This table lists the density and mean nearest-neighbour distance of 17 crystals that contain sulfur, which I calculated with PET-MAD-S 1.6 in UPET. Note on the mean atomic mass: it is derived from the formula, not from the calculations. I should point out that these calculations say nothing about whether every crystal listed can actually be made. Some are known only on paper.

```json
[
  {"crystal": "Pb2SeS (C2/m)", "density (g/cm³)": 7.757, "mean nearest-neighbour distance (Å)": 3.02, "mean atomic mass (u)": 131.4},
  {"crystal": "Sn2Pb3S5 (C2/m)", "density (g/cm³)": 6.510, "mean nearest-neighbour distance (Å)": 2.92, "mean atomic mass (u)": 101.9},
  {"crystal": "Hf2S (P6_3/mmc)", "density (g/cm³)": 11.087, "mean nearest-neighbour distance (Å)": 2.63, "mean atomic mass (u)": 129.7},
  {"crystal": "Cd5Te2SeS2 (R3m)", "density (g/cm³)": 5.355, "mean nearest-neighbour distance (Å)": 2.63, "mean atomic mass (u)": 96.0},
  {"crystal": "Zn2HgTe2S (P3m1)", "density (g/cm³)": 6.184, "mean nearest-neighbour distance (Å)": 2.58, "mean atomic mass (u)": 103.1},
  {"crystal": "NbGaS4 (R-3m)", "density (g/cm³)": 4.184, "mean nearest-neighbour distance (Å)": 2.55, "mean atomic mass (u)": 48.5},
  {"crystal": "MoTeS (F-43m)", "density (g/cm³)": 6.292, "mean nearest-neighbour distance (Å)": 2.52, "mean atomic mass (u)": 85.2},
  {"crystal": "LiScS2 (P-6m2)", "density (g/cm³)": 2.302, "mean nearest-neighbour distance (Å)": 2.52, "mean atomic mass (u)": 29.0},
  {"crystal": "HfPt2TeSe3S2 (Cm)", "density (g/cm³)": 7.575, "mean nearest-neighbour distance (Å)": 2.51, "mean atomic mass (u)": 110.8},
  {"crystal": "Mg2SeS (Pmn2_1)", "density (g/cm³)": 2.708, "mean nearest-neighbour distance (Å)": 2.48, "mean atomic mass (u)": 39.9},
  {"crystal": "Zr2PtSnS8 (C2/m)", "density (g/cm³)": 4.531, "mean nearest-neighbour distance (Å)": 2.48, "mean atomic mass (u)": 62.7},
  {"crystal": "Zn3Cd5Te2Se2S4 (Cm)", "density (g/cm³)": 5.169, "mean nearest-neighbour distance (Å)": 2.47, "mean atomic mass (u)": 81.2},
  {"crystal": "Na2V3TeS6 (P-62m)", "density (g/cm³)": 3.806, "mean nearest-neighbour distance (Å)": 2.45, "mean atomic mass (u)": 43.2},
  {"crystal": "MgZn4Se2S3 (R3m)", "density (g/cm³)": 4.180, "mean nearest-neighbour distance (Å)": 2.38, "mean atomic mass (u)": 54.0},
  {"crystal": "Zn3CdS4 (Amm2)", "density (g/cm³)": 4.127, "mean nearest-neighbour distance (Å)": 2.35, "mean atomic mass (u)": 54.6},
  {"crystal": "ZnS (R3m)", "density (g/cm³)": 4.129, "mean nearest-neighbour distance (Å)": 2.33, "mean atomic mass (u)": 48.7},
  {"crystal": "CuCSN (P6_3mc)", "density (g/cm³)": 2.978, "mean nearest-neighbour distance (Å)": 1.47, "mean atomic mass (u)": 30.4}
]
```

Crystals with a larger mean nearest-neighbour distance mostly have a higher density as well. Compare LiScS2 with MgZn4Se2S3. With 2.52 Å against 2.38 Å, LiScS2 has a larger mean nearest-neighbour distance, yet its density of 2.302 g/cm³ is lower than the 4.180 g/cm³ of MgZn4Se2S3. I see the same kind of exception for Cd5Te2SeS2 and HfPt2TeSe3S2. With 2.63 Å, Cd5Te2SeS2 has a larger mean nearest-neighbour distance than HfPt2TeSe3S2 with 2.51 Å, but its density of 5.355 g/cm³ is lower than the 7.575 g/cm³ of HfPt2TeSe3S2. In this table Pb2SeS reaches the largest mean nearest-neighbour distance, 3.02 Å, while CuCSN has the smallest mean nearest-neighbour distance, 1.47 Å.